**Change in volume per atom and distance to the site's neighbours of point defects in crystals that contain magnesium**

The change in volume per atom and distance to the site's neighbours given here for 8 point defects in crystals that contain magnesium come from PBE calculations in VASP.

```
crystal,crystal structure,defect,change in volume (%),mean distance to neighbours (Å)
Mg2Pt,antifluorite,"Sn-doped, cell of 24 atoms",0.866,2.7047
MgHgS2,R3m,"P-doped, cell of 28 atoms",0.280,2.4969
Mg3ZnO4,Pm-3m,3.12% N,0.051,2.1134
Mg2TiGeO6,R3,"Li-doped, cell of 40 atoms",0.186,2.1938
Mg2Cd2SeS3,Cmmm,"I-doped, −1% biaxial strain in the (010) plane, cell of 32 atoms",1.640,2.9490
ScAlMgO4,R3m,"Ge-doped, +0.5% biaxial strain in the (0001) plane, cell of 28 atoms",1.410,1.9921
Mg2Pb,antifluorite,6.25% Al,-0.772,2.8580
MgZnO2,Pm,12.5% N,1.355,2.0347
```

The change in volume per atom and the distance to the site's neighbours show no clear relation in this table. The distance to the site's neighbours ranges from 1.9921 Å for Ge-doped ScAlMgO4 to 2.9490 Å for I-doped Mg2Cd2SeS3. Mean distance to the site's neighbours: 2.0835 Å for the 4 crystals that contain oxygen, 2.7521 Å for the rest.